**Crystals of space group Pmm2 that contain sulfur: calculated band gap and lattice parameter a**

Here are the band gap and lattice parameter a I got for 8 crystals of space group Pmm2 that contain sulfur. All values were calculated in SIESTA with PBE.

```
crystal,band gap (eV),a (Å)
Zr3HfS8,0.81,4.41
BaVSO2,0.00,3.77
ZnPbSeS,0.66,4.16
CaS3,0.00,4.25
Sn2SeS,0.00,4.23
InCuSO,0.00,3.74
MgZnSeS,2.02,4.06
CsScSO,1.30,3.59
```

The lattice parameter a ranged from 3.59 Å for CsScSO up to 4.41 Å for Zr3HfS8. I could not see any clear link between the band gap and the lattice parameter a in these results. I split the table into the 3 crystals that contain oxygen and the remainder. The mean lattice parameter a was 3.70 Å for the first group and 4.22 Å for the second.